Here are 15 crystals of space group Pm-3m that contain carbon, each with its Grüneisen parameter and lattice parameter a. The numbers come from calculations with PBEsol, run in VASP.

```
crystal,Grüneisen parameter at 300 K,a (Å)
TaNb3C4,1.88,4.447
Ti3CdC,1.28,4.192
HfNb3C4,1.82,4.483
Ti3NbC4,1.66,4.339
Zr3NbC4,1.84,4.610
Ti3TaC4,1.66,4.338
MgNi3C,1.51,3.774
Zr4CN3,1.74,4.583
Ti4CN3,1.77,4.226
HfTi3C4,1.63,4.387
Y3PbC,1.33,4.856
Sc3SnC,1.34,4.484
ZrNb3C4,1.83,4.499
ZnNi3C,1.75,3.722
Ta3NbC4,1.91,4.444
```

For this set of crystals, the Grüneisen parameter does not track the lattice parameter a. By lattice parameter a, HfNb3C4 and Sc3SnC are close to twins, at 4.483 Å and 4.484 Å. By Grüneisen parameter, they are clearly apart, at 1.82 and 1.34.